## The formation energy, elastic constant C13 and minimum optical phonon frequency of crystals of space group P-3m1

The table below lists the formation energy, elastic constant C13 and minimum optical phonon frequency of 11 crystals of space group P-3m1. All values were calculated with MACE-MPA-0 in MACE.

```
crystal     formation energy (eV/atom)  C13 (GPa)  min. optical phonon at Γ (cm⁻¹)
HfTi2CN2                       -1.5193     153.74                           120.06
SrAl2SnO6                      -2.5073     139.97                            89.49
Ba2SrHf3O9                     -3.5240     101.67                           -67.86
Ti4In2NO                       -1.2478      99.01                            61.98
Ba3Hf2SnO9                     -3.1406      89.74                            87.63
Ba3ZrSn2O9                     -2.6939      82.68                            89.71
ScIn2N3                        -0.4675      77.60                            91.65
VMnAs2                         -0.3330      73.29                           175.62
Ga4In2Au3                      -0.2289      49.53                            25.91
SnPb2Se3                       -0.5280      36.01                            37.62
Rb4CoAuC4                       0.1067       5.29                            47.83
```

The highest elastic constant C13 belongs to HfTi2CN2 (153.74 GPa), and the lowest to Rb4CoAuC4 (5.29 GPa). Crystals with a higher formation energy mostly have a lower elastic constant C13. Here is one case that does not fit: the formation energy is -1.5193 eV/atom for HfTi2CN2 and -3.1406 eV/atom for Ba3Hf2SnO9, while the elastic constant C13 is 153.74 GPa for HfTi2CN2 and 89.74 GPa for Ba3Hf2SnO9, so HfTi2CN2 has the higher elastic constant C13 of the two. A further exception shows up when we compare Ti4In2NO with Ba3ZrSn2O9. Even though Ti4In2NO has the higher formation energy of the two (-1.2478 eV/atom versus -2.6939 eV/atom), the elastic constant C13 of Ti4In2NO is higher, with 99.01 GPa while Ba3ZrSn2O9 reaches 82.68 GPa. Averaged over the 3 crystals that contain hafnium, the elastic constant C13 is 115.05 GPa. Over all the others, it is 70.42 GPa.

A quick word on reading this table: a negative phonon frequency here stands for an imaginary frequency. It tells us that the structure is not stable in this form.